**Crystals of space group P4/mmm: minimum optical phonon frequency and volume per atom**

This file holds minimum optical phonon frequency and volume per atom for 18 crystals of space group P4/mmm. The values come from LDA calculations run in VASP 6.6.1.

| crystal | min. optical phonon at Γ (cm⁻¹) | volume per atom (Å³) |
|---|---|---|
| CsSnI2Br | -35.2 | 41.768 |
| YInF6 | 25.6 | 18.476 |
| TiTaAl2 | 133.0 | 15.704 |
| Li5InTeN2 | 103.2 | 15.647 |
| Ag3Pd2 | 61.8 | 15.335 |
| Li5GaTeN2 | 83.8 | 14.770 |
| PtMo | 138.6 | 14.701 |
| Li5AlTeN2 | 106.1 | 14.366 |
| RhW | 142.1 | 14.183 |
| CuMo | 167.5 | 13.067 |
| AlCuIr2 | 74.3 | 12.835 |
| Al2CuRu | 146.8 | 12.777 |
| NbCo2Ir | 150.7 | 12.432 |
| NbAlCo2 | 171.1 | 12.145 |
| TiCo2Ir | 167.8 | 11.814 |
| Al2CoCu | 158.7 | 11.731 |
| Fe3Co2Ni | 147.1 | 10.569 |
| TiVC2 | 297.4 | 9.100 |

The highest minimum optical phonon frequency belongs to TiVC2 (297.4 cm⁻¹). The lowest minimum optical phonon frequency belongs to CsSnI2Br (-35.2 cm⁻¹). In most cases, the minimum optical phonon frequency is lower where the volume per atom is larger. This is a tendency, not a rule. TiTaAl2 is an exception. Its volume per atom is larger than that of AlCuIr2 (15.704 Å³ against 12.835 Å³). Yet its minimum optical phonon frequency is higher: 133.0 cm⁻¹ against 74.3 cm⁻¹. A negative phonon frequency in this table is an imaginary frequency. It shows that the structure, as given, is not stable.